The table below lists the band gap and electron affinity of 17 films that contain tin, all calculated with r2SCAN in VASP.

\begin{tabular}{lrrrr}
\hline
crystal & crystal structure & film & band gap (eV) & electron affinity (eV) \\
\hline
BaSnS2(010) & P2\_1/c & 6.0 Å & 2.5 & 1.62 \\
Si2GeSn(11-20) & R3m & 4.1 Å, H-capped & 2.3 & 2.84 \\
Mg2Sn(111) & antifluorite & 7.9 Å & 0.7 & 2.84 \\
KSn2AsBr2(11-20) & P-6m2 & 8.3 Å & 0.8 & 3.45 \\
SnPbTeS(100) & Pmmn & 4.4 Å & 1.0 & 3.46 \\
Sr2TiSnO6(100) & I4/m & 8.4 Å & 2.9 & 3.53 \\
Si2Sn(100) & I-4m2 & 6.1 Å, H-capped & 1.2 & 3.54 \\
SnPb4Te5(11-20) & R-3m & 4.5 Å & 1.3 & 3.55 \\
Sn3TeSe2(11-20) & P-3m1 & 4.4 Å & 1.3 & 3.61 \\
SnPb2Te2Se(11-20) & P-3m1 & 8.9 Å & 1.0 & 3.71 \\
GeSnSb2Te5(010) & Cm & 12.4 Å & 0.6 & 3.99 \\
Ge2Sn(100) & C2/m & 18.9 Å, H-capped & 0.2 & 4.13 \\
Cu2SnS3(010) & Cc & 5.8 Å & 0.2 & 4.86 \\
ZrSnS4(110) & Imma & 7.7 Å & 1.2 & 5.25 \\
CdSnO3(11-20) & R-3 & 11.0 Å & 1.6 & 5.45 \\
SnSiO4(100) & Pmn2\_1 & 8.9 Å & 1.0 & 5.61 \\
GeSnO4(001) & I4\_1/a & 8.0 Å & 1.9 & 6.34 \\
\hline
\end{tabular}

The largest electron affinity belongs to GeSnO4(001) (6.34 eV) and the smallest to BaSnS2(010) (1.62 eV). The band gaps scatter without a clear trend when we order the crystals by electron affinity.